This table holds the Young's modulus, transverse speed of sound and elastic constant C33 that I calculated for 13 crystals of space group P4/mmm that contain nitrogen. The calculations were done with MACE-MPA-0 in MACE 0.3.16. The results do not establish that all of these crystals can be made. Some of them are only known on paper.

```
crystal	Young's modulus (GPa)	transverse speed of sound (km/s)	C33 (GPa)
Li5MoAs2N	90.79	3.045	213
Y2PN	179.45	3.879	235
ScAlN2	373.13	6.135	360
YScN2	339.77	5.309	369
LuMgNO	335.31	4.180	404
ZrCrCN	365.73	4.760	420
ZrVN2	263.66	3.916	421
HfCrN2	254.59	3.064	436
TiCrN2	229.36	3.803	460
ZrTiN2	321.95	4.476	480
ZrNbCN	370.22	4.405	484
ZrHfTi2N4	334.78	4.037	489
ZrVCN	372.94	4.781	522
```

The highest Young's modulus in the table belongs to ScAlN2 (373.13 GPa), the lowest to Li5MoAs2N (90.79 GPa). On the whole, a higher transverse speed of sound goes with a higher Young's modulus in this table. An exception is Y2PN: its transverse speed of sound (3.879 km/s) is higher than that of HfCrN2 (3.064 km/s), yet its Young's modulus (179.45 GPa) is lower than that of HfCrN2 (254.59 GPa). The mean Young's modulus is 369.63 GPa for the 3 crystals that contain carbon and 272.28 GPa for those that do not. Although the transverse speed of sound of Li5MoAs2N (3.045 km/s) is close to that of HfCrN2 (3.064 km/s), their Young's moduli differ clearly, at 90.79 GPa and 254.59 GPa.